**Crystals that contain hafnium: band gaps**

I computed band gaps for 15 crystals that contain hafnium with TPSS, using Quantum ESPRESSO. The results are in the table. Structural relaxation was done separately, with PBE. The mean atomic mass column comes straight from the formula.

| crystal | mean atomic mass (u) | band gap (eV) |
|---|---|---|
| HfNbAlC (P-3m1) | 77.6 | 0.00 |
| YHfCoNi (Pmc2_1) | 96.3 | 0.00 |
| HfMoN2 (P-6m2) | 75.6 | 0.00 |
| ZrHfMo2N4 (P-6m2) | 64.7 | 0.00 |
| HfB2 (P6/mmm) | 66.7 | 0.00 |
| HfTaNb4N6 (P3m1) | 67.9 | 0.00 |
| Hf2TiSi3C6 (P31m) | 46.8 | 1.08 |
| HfSiC2 (P3m1) | 57.6 | 1.18 |
| Sr3HfTi2O9 (P4/mmm) | 45.4 | 1.98 |
| Ba2HfTiO6 (Amm2) | 59.7 | 3.05 |
| MgHfO3 (C2/m) | 50.2 | 3.98 |
| ZrHfSi2O8 (I-4m2) | 37.8 | 4.92 |
| Zr2HfO6 (C2) | 50.8 | 5.05 |
| HfSiO4 (F-43m) | 45.1 | 5.21 |
| HfSiO4 (I4_1/amd) | 45.1 | 5.57 |

Crystals that contain oxygen (7 of them) show a mean band gap of 4.25 eV. The others show 0.28 eV. Where the band gap is larger, the mean atomic mass is mostly lower. Ba2HfTiO6 and Hf2TiSi3C6 go against this. Ba2HfTiO6 has the larger band gap (3.05 eV against 1.08 eV), yet its mean atomic mass is higher: 59.7 u against 46.8 u. Calculations of this kind do not show whether all of these crystals can be made. Some exist only on paper.